Listed below are 10 crystals of three elements together with their Young's modulus and Debye temperature, as calculated in SevenNet 0.13.0 at the SevenNet-0 level.

```
crystal     structure  Young's modulus (GPa)  elastic Debye temperature (K)
SnC2O6             C2                  68.36                         374.06
Ti2GeO6            C2                  37.74                         309.12
Sn6Te5Se         C2/m                  52.65                         190.99
Ga2GeSe         I-42d                  31.95                         178.35
Zr10Al3As3      P-62m                  72.91                         253.96
Fe2Co3Ni3        P4mm                 120.71                         338.69
Al5Co2Rh3        C2/m                 118.14                         348.11
ScGaO3           C2/m                 155.93                         529.75
Ga2FeCo        Pmc2_1                  81.60                         272.18
AlC2N          P222_1                 258.88                         896.68
```

There is a tendency, rather than a strict rule, for a higher Debye temperature to accompany a higher Young's modulus. The trend does not hold for SnC2O6 and Fe2Co3Ni3. Although the Debye temperature of SnC2O6 is higher (374.06 K against 338.69 K), its Young's modulus of 68.36 GPa is lower than the 120.71 GPa of Fe2Co3Ni3. The 3 crystals that contain aluminium have a mean Debye temperature of 499.58 K, the others a mean of 313.31 K.